### A table of in-plane Young's modulus, energy above the bulk and mean nearest-neighbour distance for single layers that contain sulfur

In this section we turn to 8 single layers that contain sulfur, whose in-plane Young's modulus, energy above the bulk and mean nearest-neighbour distance were calculated with LDA using VASP and are set out in the table below.

| crystal | in-plane Young's modulus (N/m) | energy above the bulk (J/m²) | mean nearest-neighbour distance (Å) |
|---|---|---|---|
| SnSeS | 68 | 0.194 | 2.603 |
| WS2 | 153 | 0.200 | 2.390 |
| MoS2 | 138 | 0.209 | 2.381 |
| HfSeS | 78 | 0.209 | 2.551 |
| ZrSeS | 72 | 0.220 | 2.574 |
| WSeS | 141 | 0.221 | 2.432 |
| PtS2 | 83 | 0.331 | 2.366 |
| PtSeS | 74 | 0.388 | 2.416 |

The mean nearest-neighbour distance broadly moves against the in-plane Young's modulus, so that crystals whose in-plane Young's modulus is higher tend to have a mean nearest-neighbour distance that is smaller. The tendency does not hold everywhere. Compared with PtS2, WS2 has the higher in-plane Young's modulus (153 N/m against 83 N/m) but a mean nearest-neighbour distance that is larger, 2.390 Å against 2.366 Å. Among the 5 crystals that contain selenium, the in-plane Young's modulus is 87 N/m on average, while the remaining crystals give a mean of 125 N/m.